Table of band gaps for crystals that contain chlorine

The following band gaps of 12 crystals that contain chlorine come from calculations I ran in Quantum ESPRESSO with r2SCAN. I took the structures from an earlier relaxation at the PBEsol level. The mean atomic mass column comes from the formula alone, not from the calculations.

```
crystal         structure  band gap (eV)  mean atomic mass (u)
Y2PCl3             P4/mmm            0.0                  52.5
Y2PBrCl2             Pmmm            0.0                  59.9
AgCl          zinc blende            1.5                  71.7
AgCl             wurtzite            1.5                  71.7
CuCl               P4/nmm            1.6                  49.5
Cs4HfTiCl12          R-3m            2.8                  65.7
Li5PS4Cl2            Amm2            3.0                  22.1
ZnCl2                Pnnm            4.0                  45.4
BaICl        half-Heusler            5.1                  99.9
CaCl2            fluorite            5.4                  37.0
Cs3BrCl2            P-3m1            5.7                  91.6
BeCl2              P3_121            7.4                  26.6
```

Sorting by mean atomic mass does not bring the band gap into any clear order.